**Results for films with (11-20) faces: calculated minimum direct gap, ionisation energy and electron affinity**

Calculations with LDA in Quantum ESPRESSO 7.5 provided the minimum direct gap, ionisation energy and electron affinity of 14 films with (11-20) faces, which are presented in the following table. The calculations were performed on structures that had been relaxed with r2SCAN beforehand.

```
crystal          crystal structure              film  minimum direct gap (eV)  ionisation energy (eV)  electron affinity (eV)
HgPbS2(11-20)                  R3m             8.2 Å                     1.49                     5.4                    4.18
GaHgSbTe(11-20)                R3m             6.6 Å                     0.63                     5.1                    4.80
Mg3Se2S(11-20)                P3m1             4.1 Å                     2.73                     6.3                    3.59
CsClO3(11-20)                  R3m             6.3 Å                     5.40                     6.6                    1.27
Cs2O(11-20)                   R-3m             4.1 Å                     0.85                     2.4                    1.53
Al3AsPN(11-20)                P3m1             3.7 Å                     1.61                     5.7                    4.12
MgScGaO4(11-20)                R3m             6.6 Å                     3.20                     6.2                    3.00
ZnHgTeSe(11-20)                R3m             4.3 Å                     1.49                     5.6                    4.14
Li2HCl(11-20)                 R-3m             8.3 Å                     3.30                     5.4                    2.08
CaCuP(11-20)              P6_3/mmc             8.0 Å                     0.69                     3.9                    3.20
Ca2BrN(11-20)                 R-3m             5.5 Å                     0.58                     3.2                    2.73
SiGe(11-20)               wurtzite  11.9 Å, H-capped                     1.44                     4.6                    3.50
Zn2BeS3(11-20)                P3m1             7.3 Å                     2.84                     6.4                    3.58
HgCdTe2(11-20)                P3m1             4.6 Å                     1.79                     5.6                    3.80
```

In the majority of cases, the crystals of larger minimum direct gap are also those of higher ionisation energy. An exception is Li2HCl(11-20). Its minimum direct gap (3.30 eV) is larger than that of Al3AsPN(11-20) (1.61 eV), yet its ionisation energy, 5.4 eV, is lower than the 5.7 eV of Al3AsPN(11-20). Another departure is seen for Cs2O(11-20) relative to GaHgSbTe(11-20), where a larger minimum direct gap of 0.85 eV, against 0.63 eV, is accompanied by an ionisation energy that is lower (2.4 eV as opposed to 5.1 eV for GaHgSbTe(11-20)). Taking separately the 3 crystals that contain sulfur, one finds a mean ionisation energy of 6.0 eV for them and of 4.9 eV for the rest.